Calculations with PBEsol in VASP gave the maximum gap near the Fermi level, outward shift of the neighbours and maximum shift of a host atom of 10 point defects in crystals that contain oxygen. The table shows the results.

```
crystal    crystal structure                                               defect  max. gap near the Fermi level (eV)  mean outward shift of neighbours (Å)  max. shift of a host atom (Å)
LaYSc2O6                  R3           Sc vacancy (site 1 of 2), cell of 29 atoms                               3.680                                 0.246                           1.66
BPO4                     I-4                    P-on-B antisite, cell of 30 atoms                               3.757                                 0.134                           0.68
Pb2TeO5                 C2/c            O vacancy (site 2 of 3), cell of 31 atoms                               2.034                                -0.116                           0.42
LaLuO3                 P-3m1                         Lu vacancy, cell of 29 atoms                               4.162                                 0.211                           0.40
LiAuO                   Cmme                          O vacancy, cell of 23 atoms                               1.413                                -0.193                           0.36
TiSi2O6                 C222           O vacancy (next to 2 Si), cell of 35 atoms                               3.670                                -0.309                           0.35
GeSnO4                  Pnc2  O vacancy (next to 2 Ge and 1 Sn), cell of 23 atoms                               1.311                                -0.038                           0.26
LaCuO2                  R-3m                          O vacancy, cell of 31 atoms                               1.303                                -0.247                           0.25
MgZn4O5                   Cm           Zn vacancy (site 3 of 4), cell of 29 atoms                               1.306                                 0.208                           0.24
ScInCu2O4              P-3m1                         Cu vacancy, cell of 31 atoms                               1.215                                 0.087                           0.14
```

Crystals with a larger maximum gap near the Fermi level mostly have a larger maximum shift of a host atom as well. An exception is the Lu vacancy in LaLuO3. Its maximum gap near the Fermi level of 4.162 eV is larger than the 3.680 eV of the Sc vacancy in LaYSc2O6. Its maximum shift of a host atom of 0.40 Å is smaller than the 1.66 Å of the Sc vacancy in LaYSc2O6. The maximum gap near the Fermi level is largest for the Lu vacancy in LaLuO3, at 4.162 eV. It is smallest for the Cu vacancy in ScInCu2O4, at 1.215 eV. With 3.680 eV and 3.670 eV, the Sc vacancy in LaYSc2O6 and the O vacancy in TiSi2O6 hardly differ in maximum gap near the Fermi level. In maximum shift of a host atom they clearly do, with 1.66 Å and 0.35 Å.